### Table of density, volume per atom and band gap, crystals that contain lanthanum

For 14 crystals that contain lanthanum I calculated density, volume per atom and band gap with revTPSS. The runs were done in VASP 6.6.1, and the results are in the table. Unlike the other columns, mean atomic mass follows from the formula and was not calculated.

| crystal | structure | density (g/cm³) | mean atomic mass (u) | volume per atom (Å³) | band gap (eV) |
|---|---|---|---|---|---|
| LaB6 | Pm-3m | 4.8 | 29.11 | 10.1 | 0.000 |
| LaScAl2O6 | I-42m | 5.4 | 33.38 | 10.2 | 3.052 |
| LaYAl2O6 | Imm2 | 5.9 | 37.78 | 10.6 | 4.090 |
| LaFeO3 | R3m | 6.7 | 48.55 | 12.1 | 0.806 |
| LaLu2YO6 | Pm | 8.4 | 67.38 | 13.3 | 3.574 |
| LaScO3 | cubic perovskite | 5.7 | 46.37 | 13.4 | 2.788 |
| KLaZr2O6 | P4/mmm | 5.3 | 45.64 | 14.2 | 3.117 |
| La2O3 | P-3m1 | 6.6 | 65.16 | 16.3 | 3.884 |
| LaRu3Si2 | P6/mmm | 8.4 | 83.05 | 16.4 | 0.000 |
| LaYN2 | P4/mmm | 6.4 | 63.96 | 16.7 | 0.000 |
| LaSi2 | P4_132 | 5.0 | 65.03 | 21.7 | 0.000 |
| LaAlGe | I4_1md | 5.7 | 79.51 | 23.0 | 0.000 |
| NaLaS2 | R-3m | 3.7 | 56.51 | 25.5 | 2.594 |
| LaYSb2 | P4/mmm | 6.1 | 117.83 | 31.9 | 0.000 |

Volume per atom ranges from 10.1 Å³ for LaB6 to 31.9 Å³ for LaYSb2. Crystals with a larger volume per atom tend to have a higher mean atomic mass as well, though not without exceptions. Compare NaLaS2 with LaLu2YO6: volume per atom 25.5 Å³ against 13.3 Å³, so NaLaS2 has the larger volume per atom. Its mean atomic mass, 56.51 u, is still lower than the 67.38 u of LaLu2YO6. A further exception is KLaZr2O6 against LaFeO3. KLaZr2O6 has 14.2 Å³ for volume per atom and LaFeO3 has 12.1 Å³, so KLaZr2O6 has the larger volume per atom, while the mean atomic mass of KLaZr2O6 (45.64 u) is lower than that of LaFeO3 (48.55 u). Splitting the table, the 7 crystals that contain oxygen average 12.9 Å³ in volume per atom, against 20.8 Å³ for all others.

Caveat: the calculations say nothing about synthesis. Some of these crystals exist only on paper.